Crystals of space group P-31m and their formation energy and volume per atom

The table below lists formation energy and volume per atom for 12 crystals of space group P-31m. All values were calculated with PET-OMat-S+D3(BJ) in UPET. Calculations like these do not show whether all of these crystals can be made. Some of them exist only on paper.

```
crystal,formation energy (eV/atom),volume per atom (Å³)
YI3,-1.76,41.542
ScI3,-1.59,37.239
Sc6Ga2InN9,-1.42,11.042
Sc6GaIn2N9,-1.38,11.381
Zr2HfSe6,-1.34,24.348
MgSn2Br6,-1.23,31.076
MgSn2I3Br3,-1.08,34.464
MgSn2I6,-0.94,38.072
BiI3,-0.78,42.406
ZrPt2S6,-0.76,20.396
SbI3,-0.67,40.694
AsI3,-0.52,36.966
```

In this set, the volume per atom doesn't follow the formation energy in any clear direction. The mean volume per atom is 38.769 Å³ for the 7 crystals that contain iodine. It is 19.649 Å³ for all others.